### Calculated values of bulk modulus, minimum optical phonon frequency and density for crystals that contain oxygen

The bulk modulus, minimum optical phonon frequency and density shown in the table for 20 crystals that contain oxygen are not measured but computed, using MACE-MPA-0 as implemented in MACE.

| crystal | bulk modulus (GPa) | min. optical phonon at Γ (cm⁻¹) | density (g/cm³) |
|---|---|---|---|
| Sr2InPO6 (P4/mmm) | 120 | −575.7 | 5.5 |
| BaNbPO2 (P4/mmm) | 112 | −276.8 | 5.5 |
| Ca5S4O (I4/mmm) | 57 | −142.8 | 2.6 |
| MgZn2HgO4 (Ima2) | 96 | 27.2 | 6.1 |
| Na6SbAsO8 (P23) | 46 | 27.4 | 3.2 |
| MgTeO (R3) | 54 | 30.3 | 5.2 |
| TlCu7O4 (C2/m) | 72 | 32.5 | 6.6 |
| HfRuSn2O6 (C2/m) | 174 | 34.2 | 7.7 |
| SrSc4PbO8 (Amm2) | 129 | 40.7 | 5.5 |
| MgCu7O8 (Pm) | 117 | 41.0 | 5.3 |
| Ga2CuAgO4 (P-6m2) | 134 | 47.2 | 6.5 |
| BaHfAg2O4 (C2/m) | 82 | 53.2 | 6.7 |
| ZnSnO3 (Pca2_1) | 148 | 66.8 | 6.7 |
| Zn5FeO6 (Cm) | 125 | 79.9 | 5.3 |
| HfVO4 (P-42_1m) | 205 | 83.0 | 7.0 |
| YAl2GaO6 (Cm) | 143 | 83.2 | 4.4 |
| Cd2As2O7 (Fd-3m) | 179 | 86.0 | 6.6 |
| Y2GaTlO6 (R3) | 137 | 91.8 | 6.7 |
| TiSi2GeO8 (Pm) | 233 | 151.8 | 4.6 |
| ZrNiO3 (R-3) | 151 | 153.7 | 5.6 |

- TiSi2GeO8 stands out with a bulk modulus of 233 GPa, the highest in the table, while the bulk modulus of Na6SbAsO8, at 46 GPa, is the lowest.
- Crystals with a higher minimum optical phonon frequency tend to have a higher bulk modulus as well, although this is a tendency rather than a strict rule.
- Zn5FeO6 and HfRuSn2O6 run against this tendency. Zn5FeO6 has the higher minimum optical phonon frequency (79.9 cm⁻¹ against 34.2 cm⁻¹), while its bulk modulus of 125 GPa is lower than the 174 GPa of HfRuSn2O6.
- A close similarity in minimum optical phonon frequency does not guarantee one in bulk modulus. TiSi2GeO8 (151.8 cm⁻¹) and ZrNiO3 (153.7 cm⁻¹) are a case in point, with a bulk modulus of 233 GPa and 151 GPa.

Any mode listed here with a negative frequency is in fact imaginary, and so the structure, in the form tabulated, is not a stable one.